**Computed mean nearest-neighbour distance and ionisation energy of selected sheets that contain zirconium**

This table collects calculated mean nearest-neighbour distance and ionisation energy for 8 sheets that contain zirconium. The calculations were carried out in GPAW with r2SCAN.

| crystal | mean nearest-neighbour distance (Å) | ionisation energy (eV) |
|---|---|---|
| ZrTiSn2S8 | 2.50 | 6.819 |
| ZrHf3SeS7 | 2.56 | 6.531 |
| ZrHf3Se5S3 | 2.60 | 6.126 |
| ZrPtSe2S2 | 2.47 | 5.936 |
| ZrSe3 | 2.54 | 5.667 |
| ZrCl2 | 2.62 | 4.749 |
| ZrBr2 | 2.76 | 4.556 |
| ZrI2 | 2.95 | 4.332 |

Broadly speaking, the mean nearest-neighbour distance falls as the ionisation energy rises, though there are some exceptions. One exception concerns ZrHf3SeS7 and ZrPtSe2S2. The ionisation energy is higher for ZrHf3SeS7 (6.531 eV) than for ZrPtSe2S2 (5.936 eV), while the mean nearest-neighbour distance of ZrHf3SeS7, at 2.56 Å, is larger than that of ZrPtSe2S2, at 2.47 Å.

ZrTiSn2S8 comes out with the highest ionisation energy in the table, 6.819 eV, whilst ZrI2 has the lowest ionisation energy, 4.332 eV. If the table is split into the 4 crystals that contain sulfur and the remainder, the mean ionisation energy is 6.353 eV for the first group and 4.826 eV for the second.